### Calculated degree of spin polarisation near the Fermi level, mean nearest-neighbour distance, density and net spin moment per atom of crystals of space group P4/mmm

For 14 crystals of space group P4/mmm, the degree of spin polarisation near the Fermi level, mean nearest-neighbour distance, density and net spin moment per atom given here were calculated with PBEsol, using VASP.

| crystal | degree of spin polarisation (%) | mean nearest-neighbour distance (Å) | density (g/cm³) | net moment per atom (μB) |
|---|---|---|---|---|
| CoMo3 | 15.38 | 2.643 | 10.15 | 0.44 |
| Co3PdPt2 | 68.16 | 2.616 | 14.52 | 1.10 |
| Ti3Co | 4.99 | 2.607 | 5.84 | 0.06 |
| Mn5Ni2Pt3 | 29.83 | 2.584 | 12.14 | 2.14 |
| Co5Ni2Pt3 | 71.09 | 2.528 | 13.82 | 1.11 |
| Mn2CoPd | 54.13 | 2.519 | 8.91 | 2.24 |
| AlGaNi6 | 40.42 | 2.490 | 8.52 | 0.18 |
| MnAl5Co2Ni2 | 17.92 | 2.465 | 6.03 | 0.17 |
| MnFe6Ni | 2.61 | 2.418 | 8.54 | 1.95 |
| VCdSeO2 | 60.07 | 2.172 | 6.23 | 0.15 |
| La2TiFeO6 | 59.54 | 2.061 | 6.93 | 0.14 |
| KCeCo2O6 | 51.21 | 2.007 | 6.20 | 0.33 |
| Sr2VPO6 | 47.18 | 1.985 | 5.44 | 0.14 |
| Mn3BN3 | 11.15 | 1.761 | 6.15 | 1.20 |

At the upper end of the density values stands Co3PdPt2, with 14.52 g/cm³. At the lower end stands Sr2VPO6, with 5.44 g/cm³. For most pairs of crystals in the table, the one with the higher density also has the larger net spin moment per atom. One departure from this pattern concerns Co3PdPt2 and Mn2CoPd. The density of Co3PdPt2 is higher (14.52 g/cm³ against 8.91 g/cm³), while its net spin moment per atom is smaller (1.10 μB against 2.24 μB).